**Formation energy, Fermi velocity and maximum zone-centre phonon frequency without LO shift for a set of crystals that contain niobium**

The following table collects calculated values of the formation energy, Fermi velocity and maximum zone-centre phonon frequency without LO shift for 7 crystals that contain niobium. Each value was obtained with r2SCAN, as implemented in VASP 6.6.1.

<table>
<tr><th>crystal</th><th>structure</th><th>formation energy (eV/atom)</th><th>mean Fermi velocity (×10⁵ m/s)</th><th>max. phonon at Γ, no LO shift (cm⁻¹)</th></tr>
<tr><td>NbRe</td><td>Cmmm</td><td>-0.21</td><td>7.4</td><td>240.60</td></tr>
<tr><td>NbW3</td><td>Fm-3m</td><td>-0.05</td><td>7.9</td><td>248.32</td></tr>
<tr><td>NbPt2</td><td>I4/mmm</td><td>-0.75</td><td>5.1</td><td>171.69</td></tr>
<tr><td>NbCo2Ir</td><td>P4/mmm</td><td>-0.24</td><td>3.5</td><td>240.64</td></tr>
<tr><td>NbC</td><td>P6_3/mmc</td><td>-0.63</td><td>6.1</td><td>671.89</td></tr>
<tr><td>NbN</td><td>zinc blende</td><td>-0.91</td><td>3.9</td><td>407.68</td></tr>
<tr><td>TaNbW2</td><td>F-43m</td><td>-0.07</td><td>6.8</td><td>235.55</td></tr>
</table>

- The table shows a tendency for the Fermi velocity to grow as the formation energy grows.
- NbCo2Ir and NbPt2 run against this tendency. NbCo2Ir has the higher formation energy (-0.24 eV/atom against -0.75 eV/atom), yet its Fermi velocity is lower (3.5 ×10⁵ m/s against 5.1 ×10⁵ m/s).
- The Fermi velocity ranges from 3.5 ×10⁵ m/s for NbCo2Ir to 7.9 ×10⁵ m/s for NbW3.